# Point defects in crystals that contain tellurium and their maximum gap near the Fermi level and distance to the site's neighbours

We consider here 10 point defects in crystals that contain tellurium, whose maximum gap near the Fermi level and distance to the site's neighbours were computed with PBEsol in VASP and are listed in the table that follows.

```
crystal       crystal structure                                                                defect  max. gap near the Fermi level (eV)  mean distance to neighbours (Å)
Bi2Sb2Te3Se3                  –                                     Br-doped, sheet, cell of 20 atoms                               0.365                           3.2104
ScSb3Te2Se4                   –                                     Cd-doped, sheet, cell of 20 atoms                               1.044                           2.9405
Cd3HgTe4                   P3m1                                                              16.7% Bi                               0.359                           3.0342
GeBiSbTe4                     –                                      B-doped, sheet, cell of 28 atoms                               0.606                           2.1932
Y2TeO2                   I4/mmm                                                                25% Pb                               1.076                           2.4003
Mg3Te2Se                   C2/m                                                                25% Cl                               0.549                           2.9625
MgCdTe2                     R3m  P-doped, +0.75% biaxial strain in the (0001) plane, cell of 28 atoms                               1.122                           2.5102
LiTeH                    Pmc2_1                                                               12.5% P                               1.260                           1.4366
Te4S5                        P1                                                              6.25% Sb                               0.595                           2.5243
CaMg5Te6                     Cm                                                                10% Ga                               1.039                           2.8204
```

Of the crystals in the table, Br-doped Bi2Sb2Te3Se3 has the largest distance to the site's neighbours, at 3.2104 Å, and LiTeH with 12.5% P the smallest, at 1.4366 Å. On the whole, crystals with a larger distance to the site's neighbours have a smaller maximum gap near the Fermi level, though the tendency is not without exceptions. Compare Cd-doped ScSb3Te2Se4 with B-doped GeBiSbTe4. With 2.9405 Å against 2.1932 Å, Cd-doped ScSb3Te2Se4 has a larger distance to the site's neighbours, yet its maximum gap near the Fermi level of 1.044 eV is larger than the 0.606 eV of B-doped GeBiSbTe4. Consider P-doped MgCdTe2 and Te4S5 with 6.25% Sb. Their distances to the site's neighbours are nearly equal, 2.5102 Å against 2.5243 Å, whereas their maximum gaps near the Fermi level, 1.122 eV against 0.595 eV, are not. Those crystals that contain selenium, 3 in number, average 3.0378 Å in distance to the site's neighbours, whereas the rest average 2.4170 Å.